## Table of lattice parameter a and formation energy: crystals of space group Fd-3m that contain mercury

This table collects 6 crystals of space group Fd-3m that contain mercury. Their lattice parameter a and formation energy were calculated with VASP at the PBE level. Keep in mind that the mean atomic mass comes from the chemical formula, not from the calculations.

| crystal | mean atomic mass (u) | a (Å) | formation energy (eV/atom) |
|---|---|---|---|
| FeNi2Hg3 | 129 | 11.662 | 0.179 |
| Hg2Os2O7 | 81 | 10.402 | -0.744 |
| Hg2Pt2O7 | 82 | 10.333 | -0.430 |
| Dy3CoHg2 | 158 | 13.123 | -0.157 |
| TlCo2Hg3 | 154 | 12.342 | 0.439 |
| Ni2Hg3Ge | 132 | 11.767 | 0.085 |

The largest lattice parameter a in this set belongs to Dy3CoHg2 (13.123 Å). The smallest belongs to Hg2Pt2O7 (10.333 Å). Looking at lattice parameter a and mean atomic mass side by side, most crystals with a larger lattice parameter a also show a higher mean atomic mass. The trend does not hold for Hg2Os2O7 and Hg2Pt2O7. Hg2Os2O7 has a larger lattice parameter a than Hg2Pt2O7 (10.402 Å and 10.333 Å). Its mean atomic mass of 81 u is still lower than the 82 u of Hg2Pt2O7.